**Table of density of states near the Fermi level and substitution energy for palladium-doped crystals that contain gold**

This table collects calculated values of density of states near the Fermi level and substitution energy for 8 palladium-doped crystals that contain gold. The calculations used r2SCAN as implemented in VASP 6.6.1.

| crystal | crystal structure | defect | DOS within 0.4 eV of the Fermi level (states/eV per atom) | substitution energy (eV) |
|---|---|---|---|---|
| LuInAu2 | Heusler | Pd-doped, cell of 32 atoms | 0.361 | -0.322 |
| TiAu | P4/nmm | Pd-doped, cell of 32 atoms | 0.547 | -0.204 |
| AuSn | NiAs type | Pd-doped, cell of 32 atoms | 0.325 | -0.753 |
| AuSb2 | Pa-3 | Pd-doped, cell of 24 atoms | 0.405 | -0.854 |
| LaAl3Au | I4mm | Pd-doped, cell of 25 atoms | 0.298 | -0.142 |
| AgAu7 | Fm-3m | Pd-doped, cell of 32 atoms | 0.265 | -0.317 |
| Sr2AlGa3Au4 | C222 | Pd-doped, cell of 30 atoms | 0.434 | -0.153 |
| ZrAu2 | I4/mmm | Pd-doped, cell of 27 atoms | 0.472 | -0.657 |

Of all crystals in the table, Pd-doped TiAu has the highest density of states near the Fermi level, at 0.547 states/eV per atom. The lowest density of states near the Fermi level belongs to Pd-doped AgAu7, at 0.265 states/eV per atom. No clear trend links the density of states near the Fermi level to the substitution energy here.